Calculated with PET-OMAD-S in UPET, the mean nearest-neighbour distance and density of 11 crystals of space group R3m are listed here. The mean atomic mass is not a calculated result but follows from the formula.

\begin{tabular}{lrrr}
\hline
crystal & mean nearest-neighbour distance (Å) & mean atomic mass (u) & density (g/cm³) \\
\hline
NbSi6Ge2C5 & 2.03 & 33.34 & 4.154 \\
Si3Sn2C3 & 2.01 & 44.71 & 4.867 \\
Mg2Zn3SeS4 & 2.35 & 45.20 & 3.545 \\
Zn3Be2TeS4 & 2.25 & 47.00 & 4.157 \\
SrHfO3 & 2.17 & 62.82 & 7.573 \\
MgSnSeS & 2.74 & 63.51 & 4.778 \\
Ga5Sb2As3 & 2.49 & 81.69 & 5.430 \\
Hf3Ta2Nb2N7 & 2.20 & 84.37 & 12.924 \\
InBSb2 & 2.42 & 92.29 & 6.094 \\
Zn4HgTe2Se3 & 2.51 & 95.42 & 6.169 \\
BiSb & 3.00 & 165.37 & 8.514 \\
\hline
\end{tabular}

Crystals with a higher mean atomic mass mostly have a larger mean nearest-neighbour distance as well. The tendency fails for InBSb2 and MgSnSeS: mean atomic mass 92.29 u against 63.51 u, mean nearest-neighbour distance 2.42 Å against 2.74 Å. The crystal with the higher mean atomic mass, InBSb2, has the smaller mean nearest-neighbour distance. SrHfO3 and MgSnSeS have nearly the same mean atomic mass, 62.82 u and 63.51 u, but clearly different mean nearest-neighbour distances, 2.17 Å and 2.74 Å.